Crystals of space group R-3m compared by density and volume per atom

This table covers 16 crystals of space group R-3m. Its columns hold the density and volume per atom, which we obtain from vdW-DF calculations in SIESTA. We obtain the mean atomic mass from the formula alone, not from the calculations.

| crystal | density (g/cm³) | volume per atom (Å³) | mean atomic mass (u) |
|---|---|---|---|
| C | 2.3 | 8.77 | 12 |
| CoNiO2 | 6.1 | 10.24 | 37 |
| CoPtO2 | 10.8 | 11.01 | 72 |
| CoPdO2 | 7.4 | 11.08 | 49 |
| ZrW3C4 | 12.6 | 11.38 | 86 |
| ZrTa3C4 | 11.9 | 11.91 | 85 |
| Al4C3 | 2.9 | 11.97 | 21 |
| ZrNb3C4 | 7.2 | 12.02 | 52 |
| Sc4In3N7 | 5.8 | 12.65 | 44 |
| AlCu | 5.2 | 14.58 | 45 |
| IrRu | 16.7 | 14.61 | 147 |
| CdIr4 | 18.4 | 15.93 | 176 |
| AgAu | 13.5 | 18.79 | 152 |
| Li | 0.6 | 20.08 | 7 |
| CaSi2 | 2.3 | 23.30 | 32 |
| HgBr2 | 6.4 | 31.24 | 120 |

The volume per atom is largest for HgBr2 and smallest for C: 31.24 Å³ against 8.77 Å³. Knowing the volume per atom of a crystal in this table tells us little about its mean atomic mass.